Results for crystals of space group R3 that contain oxygen: formation energy, volume per atom, density and lattice parameter c

Below are formation energy, volume per atom, density and lattice parameter c for 7 crystals of space group R3 that contain oxygen. All numbers come from our own PBE+D3(BJ) calculations in SIESTA.

| crystal | formation energy (eV/atom) | volume per atom (Å³) | density (g/cm³) | c (Å) |
|---|---|---|---|---|
| MgZnGe2O6 | −1.8559 | 10.18 | 5.400 | 13.89 |
| MgZnSiGeO6 | −2.1691 | 9.58 | 4.962 | 13.74 |
| ZnCdSiGeO6 | −1.8059 | 10.41 | 5.972 | 14.38 |
| Al2GaInO6 | −2.3661 | 10.01 | 5.547 | 13.47 |
| Mg2GeSnO6 | −2.1449 | 10.75 | 5.187 | 13.84 |
| Mg2SiGeO6 | −2.4592 | 9.50 | 4.287 | 13.66 |
| Cd2SiGeO6 | −1.7485 | 11.14 | 6.284 | 15.01 |

The density is highest for Cd2SiGeO6 (6.284 g/cm³) and lowest for Mg2SiGeO6 (4.287 g/cm³). The table shows the density mostly following the formation energy: higher formation energy, higher density. Compare Mg2GeSnO6 with Al2GaInO6: the formation energy of Mg2GeSnO6 is higher (−2.1449 eV/atom against −2.3661 eV/atom), and still its density is lower, at 5.187 g/cm³ against 5.547 g/cm³. Mean density: 4.959 g/cm³ for the 4 crystals that contain magnesium, 5.934 g/cm³ for all others.